We computed the band gap and formation energy of 6 crystals that contain aluminium with PBE in VASP 6.6.1. The values are listed below. The mean atomic mass is given for reference. It depends only on the formula and was not computed.

```json
[
  {"crystal": "AlGaCoRu", "structure": "P4mm", "mean atomic mass (u)": 64.18, "band gap (eV)": 0.0, "formation energy (eV/atom)": -0.4458},
  {"crystal": "Sr4AlSbO8", "structure": "C2/m", "mean atomic mass (u)": 44.80, "band gap (eV)": 2.5, "formation energy (eV/atom)": -2.5994},
  {"crystal": "Al7As6P", "structure": "Imm2", "mean atomic mass (u)": 47.81, "band gap (eV)": 1.4, "formation energy (eV/atom)": -0.5055},
  {"crystal": "Al2NiPd", "structure": "P2_1/m", "mean atomic mass (u)": 54.77, "band gap (eV)": 0.0, "formation energy (eV/atom)": -0.7026},
  {"crystal": "TiAl2Co", "structure": "R3m", "mean atomic mass (u)": 40.19, "band gap (eV)": 0.0, "formation energy (eV/atom)": -0.1310},
  {"crystal": "SrHfAl2O6", "structure": "P-3m1", "mean atomic mass (u)": 41.61, "band gap (eV)": 2.8, "formation energy (eV/atom)": -2.9614}
]
```

In most cases, a larger band gap goes together with a lower formation energy. The trend does not hold for Al7As6P and Al2NiPd. Although Al7As6P has the larger band gap of the two (1.4 eV against 0.0 eV), its formation energy is higher than that of Al2NiPd (-0.5055 eV/atom against -0.7026 eV/atom).